**Calculated volume per atom and density of crystals that contain arsenic**

Below are the volume per atom and density of 9 crystals that contain arsenic. These were computed, not measured. We used MACE-MPA-0 as run in MACE 0.3.16. The mean atomic mass came from the formula alone, not from the calculations.

| crystal | structure | volume per atom (Å³) | density (g/cm³) | mean atomic mass (u) |
|---|---|---|---|---|
| GaCuAsCl | Cc | 24.044 | 4.207 | 60.9 |
| Ga4AsP3 | Pmm2 | 21.524 | 4.308 | 55.8 |
| GaAlAs2 | Ima2 | 23.538 | 4.348 | 61.6 |
| Ca3In2As4 | Pnnm | 26.626 | 4.501 | 72.2 |
| AlGa2InAs4 | Cm | 25.155 | 4.794 | 72.6 |
| Ga6As3P2N | P31m | 20.493 | 4.855 | 59.9 |
| GaIn5As6 | P-4m2 | 28.733 | 5.266 | 91.1 |
| GdAs | P6_3/mmc | 31.507 | 6.118 | 116.1 |
| SnAs | rock salt | 23.898 | 6.727 | 96.8 |

The density ranged from 4.207 g/cm³ for GaCuAsCl to 6.727 g/cm³ for SnAs. A higher density generally went with a higher mean atomic mass. This was a tendency, not a strict rule. An exception appeared with Ga6As3P2N. Its density of 4.855 g/cm³ exceeded the 4.348 g/cm³ of GaAlAs2. Its mean atomic mass of 59.9 u was nonetheless lower than that of GaAlAs2, which was 61.6 u. More room per atom made GaAlAs2 the less dense crystal. Its volume per atom was 23.538 Å³, against 20.493 Å³ for Ga6As3P2N. The heavier atoms of GaAlAs2 did not outweigh this. Density is mean atomic mass over volume per atom.